Calculated effective electron masses for crystals that contain lanthanum

Using Quantum ESPRESSO 7.5 with PBEsol, I calculated the effective electron masses of 9 crystals that contain lanthanum, as listed below. The mean atomic mass did not need a calculation and simply followed from the chemical formula.

| crystal | electron mass (mₑ) | mean atomic mass (u) |
|---|---|---|
| LaAl2BiO6 (I-42m) | 0.3 | 49.78 |
| LaScIn2O6 (R3) | 0.3 | 50.95 |
| Li2La2Ti3O10 (I4/mmm) | 0.6 | 35.02 |
| La2AlGaO6 (I4/m) | 0.6 | 47.05 |
| LaYSc2O6 (P-3m1) | 0.9 | 41.37 |
| La2YScO6 (Amm2) | 1.0 | 50.77 |
| La3YO6 (Pm) | 1.2 | 60.16 |
| LaScSe3 (P3m1) | 1.4 | 84.16 |
| La2MgTiO6 (R-3) | 2.1 | 44.60 |

I could not see any clear link between the mean atomic mass and the effective electron mass in these results.